# Poisson's ratio and net spin moment per atom for a set of crystals that contain aluminium

The following table gathers 6 crystals that contain aluminium, together with their Poisson's ratio and net spin moment per atom as calculated at the r2SCAN level in the unnamed plane-wave code. Only the mean atomic mass stands apart here, as it is obtained from the formula and not from the calculations.

| crystal | structure | Poisson's ratio | net moment per atom (μB) | mean atomic mass (u) |
|---|---|---|---|---|
| Ba2AlOsO6 | Fm-3m | 0.26 | 0.3 | 58.79 |
| AlFeAu2O4 | R-3m | 0.34 | 0.6 | 67.60 |
| NbAlCo2 | P4/mmm | 0.29 | 0.5 | 59.44 |
| Al2InFe3Co6 | Immm | 0.27 | 1.3 | 57.49 |
| AlFeCo2 | Heusler | 0.25 | 1.3 | 50.17 |
| TiAlRu | I4mm | 0.27 | 0.3 | 58.64 |

As a rule, though not without exceptions, the crystals whose Poisson's ratio is higher are also those whose mean atomic mass is higher. Not every pair follows the trend. Compare Al2InFe3Co6 and Ba2AlOsO6: the Poisson's ratio is 0.27 for Al2InFe3Co6 and 0.26 for Ba2AlOsO6, while the mean atomic mass is 57.49 u and 58.79 u, so here the mean atomic mass is lower for the crystal whose Poisson's ratio is higher. The Poisson's ratio ranges from 0.25 for AlFeCo2 up to 0.34 for AlFeAu2O4.

Whether all of these crystals can be made is not something these calculations reveal, and some exist only on paper.